For 9 crystals of three elements, we calculated the minimum direct gaps with PW91, using FLEUR. The results are collected in the table below. We did not relax the structures with the same method: that step was done with PBE. No calculation was needed for the mean atomic mass, which is given by the formula.

```
crystal   structure  minimum direct gap (eV)  mean atomic mass (u)
MnPbSe2    I4_1/amd                      0.7                 105.0
CaPbSe2      P4/mmm                      0.8                 101.3
ZnHg2Te3         C2                      0.9                 141.6
AlCuTe2       I-42d                      1.0                  86.4
YAl2N3        P-3m1                      1.5                  30.8
Sc5In2N7       R-3m                      1.5                  39.5
Sr2NCl         R-3m                      1.9                  56.2
YNbO4          Cmmm                      2.4                  41.0
LiGaF4         R-3m                      4.7                  25.4
```

- The largest minimum direct gap belongs to LiGaF4, at 4.7 eV. The smallest belongs to MnPbSe2, at 0.7 eV.
- In most cases, the crystal with the higher mean atomic mass has the smaller minimum direct gap.
- Against the tendency, the minimum direct gap of YNbO4 is larger than that of YAl2N3 (2.4 eV against 1.5 eV), even though YNbO4 has the higher mean atomic mass (41.0 u against 30.8 u).